**The effective electron mass, mean nearest-neighbour distance, minimum direct gap and density of crystals that contain zinc**

For this report I calculated the effective electron mass, mean nearest-neighbour distance, minimum direct gap and density of 10 crystals that contain zinc, using AM05 in Quantum ESPRESSO, and the results are gathered in the table below.

```
crystal     structure  electron mass (mₑ)  mean nearest-neighbour distance (Å)  minimum direct gap (eV)  density (g/cm³)
KZnAs           P-6m2                0.05                               2.7944                     0.43            3.781
KZnSb           P-6m2                0.05                               2.9656                     0.64            4.041
ZnCd2Te3        I-4m2                0.07                               2.7415                     0.78            5.724
MgZn2BeTe4       P3m1                0.14                               2.5859                     1.69            5.002
KZnP            P-6m2                0.14                               2.7027                     0.99            3.133
ZnS          wurtzite                0.18                               2.3204                     2.20            4.200
ZnSiN2           P3m1                0.23                               1.7814                     0.73            4.823
CaZn2O3         I-4m2                0.27                               2.0293                     1.56            4.514
ZnBeTe2          P3m1                0.34                               2.4935                     1.84            5.434
ZnBeS2           P3m1                0.46                               2.1597                     3.18            3.433
```

If the table is split into the 3 crystals that contain beryllium and the remainder, the mean effective electron mass is 0.31 mₑ for the first group and 0.14 mₑ for the second. The data suggest that the mean nearest-neighbour distance tends to decrease as the effective electron mass increases, even if not every crystal follows this. ZnBeTe2 and ZnSiN2 are a case where the tendency fails, since ZnBeTe2 has the larger effective electron mass (0.34 mₑ compared with 0.23 mₑ) but a mean nearest-neighbour distance that is larger (2.4935 Å compared with 1.7814 Å).